### Values of product of resistivity and mean free path and density in crystals of space group I4_1/amd

The product of resistivity and mean free path and density of 9 crystals of space group I4_1/amd are given in the table. All of them were obtained from calculations with PBEsol in Quantum ESPRESSO.

```
crystal  resistivity × mean free path (×10⁻¹⁶ Ω m²)  density (g/cm³)
PtRh                                           3.85             17.4
CuPt                                          12.26             16.1
AgPt                                          13.73             16.0
AlPt                                          14.17             12.8
Sn                                             8.19              7.4
NbB2                                           6.23              7.0
Sc2O                                          17.66              3.9
Sc2N                                          14.27              3.7
Sc2C                                          24.90              3.4
```

The density ranges from 3.4 g/cm³ for Sc2C up to 17.4 g/cm³ for PtRh. The product of resistivity and mean free path and the density mostly move in opposite directions here, with a larger product of resistivity and mean free path usually meaning a lower density. Compare AgPt with NbB2: the product of resistivity and mean free path is 13.73 ×10⁻¹⁶ Ω m² for AgPt and 6.23 ×10⁻¹⁶ Ω m² for NbB2, so AgPt has the larger product of resistivity and mean free path. Even so, its density of 16.0 g/cm³ is higher than the 7.0 g/cm³ of NbB2. Although AlPt and Sc2N hardly differ in product of resistivity and mean free path (14.17 ×10⁻¹⁶ Ω m², 14.27 ×10⁻¹⁶ Ω m²), they differ clearly in density (12.8 g/cm³, 3.7 g/cm³).